# Calculated formation energy, density and mean nearest-neighbour distance of crystals of space group P6_3mc

Listed below are 8 crystals of space group P6_3mc with their formation energy, density and mean nearest-neighbour distance. The values were calculated in the unnamed code at the r2SCAN level. No calculation was needed for the mean atomic mass, which followed from the formula.

| crystal | mean atomic mass (u) | formation energy (eV/atom) | density (g/cm³) | mean nearest-neighbour distance (Å) |
|---|---|---|---|---|
| La7Pt3 | 155.76 | -0.8492 | 8.43 | 2.97 |
| LuAuGe | 148.19 | -0.8314 | 12.34 | 2.72 |
| La7Pd3 | 129.16 | -0.5423 | 6.96 | 2.98 |
| La7Ni3 | 114.84 | -0.2059 | 6.70 | 2.85 |
| ScAuGe | 104.85 | -0.7995 | 9.33 | 2.68 |
| ScGaAu | 103.88 | -0.8073 | 9.42 | 2.68 |
| ZrAlWC | 78.51 | -0.4339 | 8.74 | 2.33 |
| AlB3N4 | 14.43 | -1.1596 | 3.44 | 1.62 |

In most cases, a larger mean nearest-neighbour distance went with a higher mean atomic mass. La7Pd3 and La7Pt3 went against this. With a mean nearest-neighbour distance of 2.98 Å, La7Pd3 exceeded La7Pt3, at 2.97 Å, yet the mean atomic mass of La7Pd3 was 129.16 u and thus lower than the 155.76 u of La7Pt3. The mean nearest-neighbour distance ranged from 1.62 Å for AlB3N4 to 2.98 Å for La7Pd3.